This file holds minimum direct gaps for 9 crystals that contain indium. The values come from AM05 calculations run in Quantum ESPRESSO 7.5. The structures used here come from an earlier relaxation with r2SCAN. Mean atomic mass comes from the chemical formula, not from the calculations.

```
crystal           minimum direct gap (eV)  mean atomic mass (u)
In2SiGeO7 (Cm)                      2.487                    40
Li2In2SeS3 (C2)                     1.998                    52
InAlN2 (Pna2_1)                     1.550                    42
InAlN2 (I-42d)                      1.307                    42
Al3GaInP5 (R3m)                     1.277                    42
AlIn2N3 (Immm)                      1.038                    50
Ga2InN3 (R3)                        0.784                    49
Al2InAs3 (P3m1)                     0.780                    66
GaIn2SbP2 (Imm2)                    0.223                    81
```

- As a rule of thumb, a higher mean atomic mass comes with a smaller minimum direct gap in this table. Some crystals do not follow it.
- The trend does not hold for Li2In2SeS3 and Al3GaInP5. Mean atomic mass: 52 u for Li2In2SeS3, 42 u for Al3GaInP5. Minimum direct gap: 1.998 eV for Li2In2SeS3, 1.277 eV for Al3GaInP5. So Li2In2SeS3 has the higher mean atomic mass, but its minimum direct gap is larger.
- Of the crystals listed, 3 contain gallium. On average their minimum direct gap is 0.761 eV. The other crystals average 1.527 eV.